**Survey of crystals that contain potassium: density, band gap and mean nearest-neighbour distance**

For 11 crystals that contain potassium, the density, band gap and mean nearest-neighbour distance were calculated with rSCAN, using VASP. The table collects the results.

| crystal | density (g/cm³) | band gap (eV) | mean nearest-neighbour distance (Å) |
|---|---|---|---|
| K2AgP (Cmcm) | 3.2 | 1.44 | 2.8923 |
| KTaO3 (cubic perovskite) | 7.0 | 2.59 | 2.1611 |
| KLiTa2O6 (Cmmm) | 6.8 | 2.68 | 2.1174 |
| KAlSnO4 (P31c) | 3.4 | 3.34 | 1.9310 |
| KLaO2 (R-3m) | 4.7 | 4.24 | 2.5561 |
| KI (rock salt) | 3.1 | 4.48 | 3.5486 |
| KCl (rock salt) | 2.0 | 5.79 | 3.1376 |
| KF (rock salt) | 2.6 | 6.91 | 2.6497 |
| KAlSiO4 (P31c) | 2.6 | 5.20 | 1.8229 |
| KLaS2 (R-3m) | 3.5 | 3.00 | 2.9973 |
| K2AuP (Cmcm) | 4.5 | 1.14 | 2.8496 |

The density ranges from 2.0 g/cm³ for KCl to 7.0 g/cm³ for KTaO3. In general, the band gap is smaller where the density is higher, though not in every case. Compare KLaO2 with K2AgP: a higher density for KLaO2 (4.7 g/cm³ against 3.2 g/cm³) comes with a larger band gap (4.24 eV against 1.44 eV). Another exception: KTaO3 has a higher density than K2AuP (7.0 g/cm³ against 4.5 g/cm³), yet its band gap is larger, 2.59 eV compared with 1.14 eV. For the density, the mean is 4.9 g/cm³ over the 5 crystals that contain oxygen and 3.1 g/cm³ over all others.